Using Quantum ESPRESSO 7.5 at the LDA level, we obtain the density of states near the Fermi level, work function and mean nearest-neighbour distance of 18 films that contain copper, listed in the table.

```
crystal	crystal structure	film	DOS within 0.2 eV of the Fermi level (states/eV per atom)	work function (eV)	mean nearest-neighbour distance (Å)
Cu3Pt3Si2Sn4(10-10)	–	11 Å, Si at the surface	0.449	5.0	2.53
Cu3Pt3Ge2Sn4(10-10)	–	11 Å, Ge at the surface	0.501	4.8	2.57
Al2Cu(100)	I4/mcm	11.9 Å	0.405	4.6	2.46
BaSrCuO3(010)	Imm2	6.0 Å	0.321	3.4	2.10
CuSn(10-10)	NiAs type	7.1 Å	0.504	4.4	2.51
Cu4Au(10-11)	R-3m	6.9 Å	0.319	5.0	2.44
Mg3Cu2O5(110)	–	8 Å, Cu at the surface	0.476	5.8	1.87
Co4Cu(001)	Immm	12.2 Å	1.054	4.9	2.37
Ni2CuPt2Ir(001)	–	12 Å, Ir at the surface	1.469	5.9	2.50
CuPt(110)	P4mm	5.8 Å	0.933	5.7	2.52
TiNiCu(110)	I4mm	6.5 Å	0.712	4.8	2.43
Cu3Pt3Sn4Pb2(10-10)	–	11 Å, Pb at the surface	0.466	4.2	2.62
CuPtSn2(10-10)	–	11 Å, Sn at the surface	0.467	4.6	2.62
Ti4CuSi3(001)	–	10 Å, Cu at the surface	0.965	4.1	2.42
Cu2Au(11-20)	CdI2 type	4.1 Å	0.318	5.0	2.44
Cu2Au3(111)	–	12 Å, Cu at the surface	0.308	4.9	2.63
Cu2IN(100)	I-4m2	7.1 Å	0.489	5.4	1.98
MgCuO2(001)	I4_1/amd	4.5 Å	0.320	5.0	1.99
```

The mean nearest-neighbour distance is largest for Cu2Au3(111), at 2.63 Å, and smallest for Mg3Cu2O5(110), at 1.87 Å. Comparing the work function with the mean nearest-neighbour distance, we see no consistent pattern.